### Computed work function, mean nearest-neighbour distance and surface energy in films that contain platinum

Shown below are 10 films that contain platinum with their work function, mean nearest-neighbour distance and surface energy. All values were calculated with r2SCAN using VASP.

| crystal | crystal structure | film | work function (eV) | mean nearest-neighbour distance (Å) | surface energy (J/m²) |
|---|---|---|---|---|---|
| CuPt(100) | C2/m | 6.6 Å | 4.637 | 2.549 | 2.0 |
| Ag2Pt3(001) | C2/m | 13.5 Å | 4.367 | 2.744 | 1.3 |
| BaPt(11-20) | NiAs type | 7.5 Å | 2.560 | 2.899 | 0.8 |
| Pt2Mo(001) | Immm | 12.4 Å | 5.509 | 2.716 | 2.5 |
| PdPtAs4(100) | P-1 | 16.7 Å | 4.974 | 2.426 | 1.4 |
| Al3NiPt(11-20) | P3m1 | 6.2 Å | 4.730 | 2.448 | 1.7 |
| TiPtGe2(010) | Pmc2_1 | 6.4 Å | 4.796 | 2.505 | 1.4 |
| YPtSb(110) | half-Heusler | 11.5 Å | 3.613 | 2.772 | 1.2 |
| PdPt(110) | P4/mmm | 17.5 Å | 5.406 | 2.745 | 1.9 |
| CoPtO2(11-20) | R-3m | 5.6 Å | 5.061 | 1.885 | 2.0 |

There is a tendency for a larger work function to go with a higher surface energy. The trend does not hold everywhere. Compared with CuPt(100), PdPtAs4(100) has a larger work function (4.974 eV against 4.637 eV), but its surface energy is lower (1.4 J/m² against 2.0 J/m²). Among these crystals, the work function is largest for Pt2Mo(001) and smallest for BaPt(11-20), at 5.509 eV and 2.560 eV respectively.